Maximum atomic spin moment and maximum gap near the Fermi level of point defects in crystals that contain indium

For 6 point defects in crystals that contain indium, maximum atomic spin moment and maximum gap near the Fermi level were calculated with PBE+D4, using VASP 6.6.1. The results are collected below. The crystal structures had been relaxed with PBE before these calculations.

```
crystal    crystal structure                        defect  max. spin moment of an atom (μB)  max. gap near the Fermi level (eV)
AlInO3                  Imma                       16.7% N                               0.5                                0.65
InAlN2                   R3m  Al vacancy, cell of 27 atoms                               0.4                                0.60
InGaZnO4                 R3m     N-doped, cell of 28 atoms                               0.4                                0.79
LuGaIn2O6                 R3  Ga vacancy, cell of 39 atoms                               0.3                                1.88
In2TeSe                    –                  25% P, sheet                               0.2                                0.79
InAgO2                  R-3m  Ag vacancy, cell of 27 atoms                               0.1                                0.60
```

Maximum atomic spin moment and maximum gap near the Fermi level do not appear to be linked in any clear way here.